The table lists the density, bulk modulus, transverse speed of sound and estimated Vickers hardness of 7 crystals that contain tin, calculated with PET-OMat-S in UPET 0.3.1.

\begin{tabular}{lrrrr}
\hline
crystal & density (g/cm³) & bulk modulus (GPa) & transverse speed of sound (km/s) & estimated Vickers hardness (GPa) \\
\hline
Si2SnC (Pmm2) & 4.34 & 90.2 & 2.53 & 4 \\
Si3Sn3N8 (R3) & 5.26 & 171.1 & 3.91 & 12 \\
Si14GeSn (P-4m2) & 2.84 & 80.1 & 4.41 & 8 \\
Si2Ge3Sn3 (Fmm2) & 4.78 & 50.9 & 2.67 & 5 \\
Si5Ge5SnC (Cm) & 4.23 & 76.5 & 3.51 & 8 \\
Si5SnN8 (Pm) & 3.81 & 175.5 & 4.80 & 13 \\
Si6Ge5Sn (P31m) & 3.94 & 68.5 & 3.47 & 7 \\
\hline
\end{tabular}

The transverse speed of sound and the estimated Vickers hardness tend to rise together in this table. Take Si14GeSn and Si3Sn3N8. The transverse speed of sound of Si14GeSn is higher, 4.41 km/s against 3.91 km/s, but its estimated Vickers hardness, 8 GPa, is lower than that of Si3Sn3N8, 12 GPa.